# A table of minimum optical phonon frequency and elastic constant C44 for crystals that contain manganese

Here we have 18 crystals that contain manganese, and for each one the minimum optical phonon frequency and elastic constant C44 were calculated with SevenNet-l3i5, using SevenNet 0.13.0.

| crystal | structure | min. optical phonon at Γ (cm⁻¹) | C44 (GPa) |
|---|---|---|---|
| Mg4MnS5 | P3m1 | 27 | 16 |
| Mn2NiTe4 | spinel | 45 | 18 |
| MnPtSb | half-Heusler | 114 | 30 |
| Mn2CdNi4Si | R-3m | 84 | 34 |
| MnNiBi2 | P-3m1 | 84 | 39 |
| Mn6AlIn | Pm-3 | 105 | 40 |
| MnFeNi3Pd3 | P-4m2 | 54 | 57 |
| Mn2SiO4 | spinel | 63 | 61 |
| Mn2GeO4 | spinel | 87 | 62 |
| V2Mn2SiGe | P4mm | 113 | 64 |
| Mn3Ga | Pm-3n | 105 | 67 |
| MnCrAs2 | P-3m1 | 118 | 70 |
| TiMnPb2O6 | P4/mmm | -107 | 82 |
| Ba2TiMnO6 | P4/mmm | -195 | 101 |
| MnNi6Pt | P4/mmm | 103 | 102 |
| Mn3Co3Sn2 | P4mm | 94 | 104 |
| VMnN2 | R-3m | -103 | 105 |
| MnFeW4B4 | P4/m | 100 | 171 |

In this table the minimum optical phonon frequency and the elastic constant C44 don't show any clear relation to each other. MnCrAs2 comes out with the highest minimum optical phonon frequency in the table, 118 cm⁻¹, while Ba2TiMnO6 has the lowest, -195 cm⁻¹.

Keep in mind that the table lists imaginary frequencies as negative ones. Whenever one appears, the structure is unstable in the form we gave it.